# The mean nearest-neighbour distance and density of crystals that contain copper

For 18 crystals that contain copper, the mean nearest-neighbour distance and density were calculated with LAK using VASP, and the results are collected in the following table.

```
crystal                mean nearest-neighbour distance (Å)  density (g/cm³)
Al3Cu2 (P-3m1)                                      2.4772              4.6
Ni3Cu3Sn2 (Amm2)                                    2.5982              9.0
CuBiO2 (Immm)                                       1.9369              7.3
Cu3Ge (P6_3/mmc)                                    2.6128              8.4
AlCuS2 (R3m)                                        2.2402              3.3
Cu2Pt3 (P-3m1)                                      2.5507             15.0
AlNiCu2 (R-3m)                                      2.5591              7.0
Al2CuIr (P4/mmm)                                    2.5883              9.6
AlCoCu (half-Heusler)                               2.4050              5.8
AlCuO2 (R-3m)                                       1.8995              5.0
TaCu (CsCl type)                                    2.7226             13.1
LiTaCu2S4 (P-42m)                                   2.3511              3.9
Li2CuGe (F-43m)                                     2.5823              4.7
Cu3Ir (P6_3/mmc)                                    2.6233             12.3
CuPt (R-3m)                                         2.6914             15.0
Mg3CuO4 (Pm-3m)                                     2.1071              4.4
NiCu2 (fluorite)                                    2.3976              7.3
CuW (CsCl type)                                     2.6301             14.7
```

The values of mean nearest-neighbour distance span the interval between AlCuO2, at 1.8995 Å, and TaCu, at 2.7226 Å. A higher density usually goes together with a larger mean nearest-neighbour distance in this table. Not every pair follows this rule. With 7.3 g/cm³ against 4.6 g/cm³, CuBiO2 has a higher density than Al3Cu2, but its mean nearest-neighbour distance is smaller: 1.9369 Å compared with 2.4772 Å. The same kind of departure appears when Cu2Pt3 is compared with Cu3Ge. At 15.0 g/cm³, the density of Cu2Pt3 is higher than that of Cu3Ge, which is 8.4 g/cm³, but the mean nearest-neighbour distance of Cu2Pt3, at 2.5507 Å, is smaller than the value of 2.6128 Å for Cu3Ge.